The table lists the maximum gap near the Fermi level and outward shift of the neighbours of 7 selenium vacancies. I calculated all values with PBE+D3(BJ) in VASP.

| crystal | crystal structure | defect | max. gap near the Fermi level (eV) | mean outward shift of neighbours (Å) |
|---|---|---|---|---|
| HfSe2 | CdI2 type | Se vacancy, −0.5% biaxial strain in the (0001) plane, cell of 26 atoms | 0.640 | 0.300 |
| WMoTeSe3 | P3m1 | Se vacancy (site 3 of 3), cell of 23 atoms | 0.440 | -0.057 |
| WMoSeS3 | P3m1 | Se vacancy (next to 3 W), cell of 35 atoms | 0.591 | -0.060 |
| GaInSe2 | P6_3mc | Se vacancy (next to 3 In), cell of 31 atoms | 0.456 | -0.269 |
| MoSeS | P3m1 | Se vacancy (site 2 of 4), cell of 35 atoms | 0.372 | -0.032 |
| In4TeSeS2 | P3m1 | Se vacancy (site 2 of 2), cell of 47 atoms | 0.236 | -0.397 |
| W3MoSe7S | P3m1 | Se vacancy (site 5 of 7), cell of 35 atoms | 0.224 | -0.023 |

Knowing the maximum gap near the Fermi level of a crystal in this set says little about its outward shift of the neighbours. The largest outward shift of the neighbours in the table belongs to the Se vacancy in HfSe2 (0.300 Å), the smallest to the Se vacancy in In4TeSeS2 (-0.397 Å).